A table of effective electron mass, minimum direct gap and effective hole mass for crystals that contain tin

For this exercise, the effective electron mass, minimum direct gap and effective hole mass of 6 crystals that contain tin were calculated with BLYP, using SIESTA, and collected in the table below. A note on structures. These were relaxed with PBEsol before the calculations here. Unlike the other columns, the mean atomic mass needs no calculation. The formula gives it.

```
crystal	electron mass (mₑ)	minimum direct gap (eV)	mean atomic mass (u)	hole mass (mₑ)
Si2GeSnO8 (Imm2)	0.33	2.54	31.3	1.431
HfSn3O8 (Pmmm)	0.25	1.43	55.2	1.609
SiSn3O8 (Pmmm)	0.21	0.95	42.7	1.853
GeSn3O8 (Pmmm)	0.16	0.52	46.4	1.611
Si3SnO8 (Pmmm)	0.39	3.03	27.6	1.428
HfSnO4 (P-4m2)	0.30	2.01	60.2	1.775
```

Try ranking the rows. By minimum direct gap or by effective electron mass, the sequence is identical. Not one crystal changes place. For Si3SnO8 the effective electron mass is 0.39 mₑ. No crystal in the table goes above that. For GeSn3O8 it is 0.16 mₑ, and none goes below. Split the table in two. The 3 crystals that contain silicon have a mean effective electron mass of 0.31 mₑ. The others have a mean of 0.24 mₑ.